The change in volume per atom and substitution energy shown here for 13 point defects in crystals that contain gallium come from SevenNet-0 calculations run in SevenNet.

| crystal | crystal structure | defect | change in volume (%) | substitution energy (eV) |
|---|---|---|---|---|
| Ga3Pt2 | P-3m1 | Ni-doped, cell of 30 atoms | −1.393 | 0.63 |
| GaInHgTe4 | I-4 | Cd-doped, cell of 35 atoms | −0.392 | 0.10 |
| AlGa3O6 | R3 | Si-doped, cell of 40 atoms | −1.052 | −1.30 |
| Sc2GaInN4 | I4/mmm | Co-doped, cell of 32 atoms | −0.740 | 1.56 |
| AlGa3Sb4 | Amm2 | Te-doped, cell of 32 atoms | 0.664 | −0.33 |
| GaInSbAs | R3m | C-doped, cell of 28 atoms | −3.762 | 3.06 |
| GaAlP2 | P-4m2 | Mg-doped, cell of 32 atoms | 1.377 | 0.11 |
| GaAl3As4 | P-3m1 | Ge-doped, cell of 32 atoms | 0.576 | 0.71 |
| Nb3Ga | Pm-3n | Al-doped, cell of 32 atoms | 0.104 | −0.04 |
| ScGaN2 | P3m1 | Si-doped, cell of 36 atoms | −1.382 | −1.56 |
| Ga5As4P | R3m | Sn-doped, cell of 30 atoms | 1.168 | 1.03 |
| AlGaIn2N4 | P3m1 | Si-doped, cell of 32 atoms | −0.671 | 0.77 |
| Ga2InAs2P | P3m1 | Cd-doped, cell of 24 atoms | −0.085 | 0.39 |

There is no clear connection between the change in volume per atom and the substitution energy for these crystals. Among these, Mg-doped GaAlP2 has the largest change in volume per atom (1.377 %) and C-doped GaInSbAs has the smallest change in volume per atom (−3.762 %). These are neutral defects, with energies given for exchange of atoms with the pure elements.